For this numerical experiment the minimum direct gaps of 10 crystals of space group R3 were calculated with WC, using FLEUR MaX-R8.1, and the results are collected in the following table. Before these calculations, the crystal structures had been relaxed with PBEsol. Unlike the other columns, the mean atomic mass was not calculated but derived from the formula of each crystal.

| crystal | mean atomic mass (u) | minimum direct gap (eV) |
|---|---|---|
| Sc3GaO6 | 30 | 4.42 |
| GaIn3O6 | 51 | 1.43 |
| MgZnGe2O6 | 33 | 3.07 |
| Al3GaO6 | 25 | 4.86 |
| GaIn2BiO6 | 60 | 2.39 |
| Li2TaNbO6 | 38 | 3.56 |
| CaZn5O6 | 39 | 1.15 |
| AlGa2InO6 | 38 | 2.70 |
| Al2GaInO6 | 33 | 3.37 |
| Y2ScAlO6 | 35 | 4.67 |

As a rule, though not without exceptions, the crystals with a higher mean atomic mass are those with a smaller minimum direct gap. Not all crystals follow the trend, as GaIn2BiO6 and CaZn5O6 show. The mean atomic mass is higher for GaIn2BiO6 (60 u versus 39 u), but the minimum direct gap of GaIn2BiO6, 2.39 eV, is larger than that of CaZn5O6, 1.15 eV. It should be kept in mind that such calculations cannot tell whether each of these crystals can be made, and several are known only on paper.